Computed Poisson's ratio, elastic constant C13, volume per atom and longitudinal speed of sound for crystals of three elements

For each of 9 crystals of three elements, the table gives the Poisson's ratio, elastic constant C13, volume per atom and longitudinal speed of sound, computed with PET-OMat-S using the UPET 0.3.1 code.

| crystal | Poisson's ratio | C13 (GPa) | volume per atom (Å³) | longitudinal speed of sound (km/s) |
|---|---|---|---|---|
| BaCoF6 (R-3m) | 0.33 | 26.6 | 14.28 | 3.932 |
| In2AsP (R3m) | 0.27 | 27.5 | 28.02 | 4.272 |
| TaAl10Cu (R-3) | 0.34 | 61.7 | 16.12 | 5.515 |
| Co2SeS (P-6m2) | 0.36 | 79.7 | 13.70 | 4.731 |
| NiCuAg (P3m1) | 0.34 | 85.0 | 13.47 | 4.604 |
| Co5Ni2Cu (P3m1) | 0.29 | 89.9 | 10.92 | 5.617 |
| Ti2MnIr (P4/mmm) | 0.29 | 126.2 | 14.05 | 5.745 |
| Ta2Co9W (R3m) | 0.28 | 126.8 | 11.84 | 5.596 |
| AlCo6P4 (P-6m2) | 0.33 | 154.9 | 11.22 | 6.766 |

No crystal in the table has a Poisson's ratio above that of Co2SeS, which comes to 0.36, and none falls below that of In2AsP, at 0.27. There is no obvious pattern linking the Poisson's ratio to the elastic constant C13 in this set.